### Calculated band gaps of crystals of space group I-4m2

This table holds calculated band gaps for 9 crystals of space group I-4m2. The method was r2SCAN, and the program was GPAW. Relaxation of the structures preceded these runs and used PBE. Mean atomic mass comes from the formula, not from the calculations.

| crystal | band gap (eV) | mean atomic mass (u) |
|---|---|---|
| TiSnO4 | 2.72 | 38 |
| HfTiGe2O8 | 3.11 | 42 |
| TiSnS4 | 0.67 | 49 |
| ScCu2IN2 | 0.00 | 54 |
| Al3Sb2As | 1.30 | 67 |
| Sc2GeSe4 | 0.78 | 68 |
| GeSn3C2 | 0.00 | 75 |
| TiSnSe4 | 0.27 | 80 |
| GePb3C2 | 0.00 | 120 |

Only one element is swapped, moving down its group. The band gap goes down step by step: TiSnO4 2.72 eV, TiSnS4 0.67 eV, TiSnSe4 0.27 eV. A larger band gap usually goes with a lower mean atomic mass in this table. Compare Al3Sb2As and TiSnS4. Al3Sb2As has the larger band gap, 1.30 eV against 0.67 eV. Its mean atomic mass, 67 u, is still higher than the 49 u of TiSnS4. Among the 4 crystals that contain titanium, the mean band gap is 1.69 eV. Among the others it is 0.42 eV.